Mean nearest-neighbour distance, density and density of states near the Fermi level of crystals of space group P4/mmm that contain silicon

Below you'll find 6 crystals of space group P4/mmm that contain silicon with their mean nearest-neighbour distance, density and density of states near the Fermi level. These are calculated values. The method was optB86b-vdW, run in VASP. The mean atomic mass column comes straight from the formula, not from any calculation.

| crystal | mean nearest-neighbour distance (Å) | density (g/cm³) | DOS within 0.2 eV of the Fermi level (states/eV per atom) | mean atomic mass (u) |
|---|---|---|---|---|
| Al7Si | 2.81 | 2.8 | 0.37 | 27.12 |
| NbWSi4 | 2.65 | 7.6 | 0.24 | 64.85 |
| HfNbSi2 | 2.62 | 7.6 | 0.63 | 81.89 |
| WMoSi4 | 2.60 | 8.0 | 0.09 | 65.36 |
| VWSi2Ge2 | 2.58 | 8.5 | 0.36 | 72.70 |
| Ni5SiAs | 2.39 | 8.0 | 0.57 | 56.64 |

Density and mean nearest-neighbour distance mostly move in opposite directions. Where the density is higher, the mean nearest-neighbour distance is usually smaller. Compare VWSi2Ge2 with Ni5SiAs. VWSi2Ge2 has the higher density of the two, 8.5 g/cm³ against 8.0 g/cm³. Its mean nearest-neighbour distance is still larger, 2.58 Å against 2.39 Å.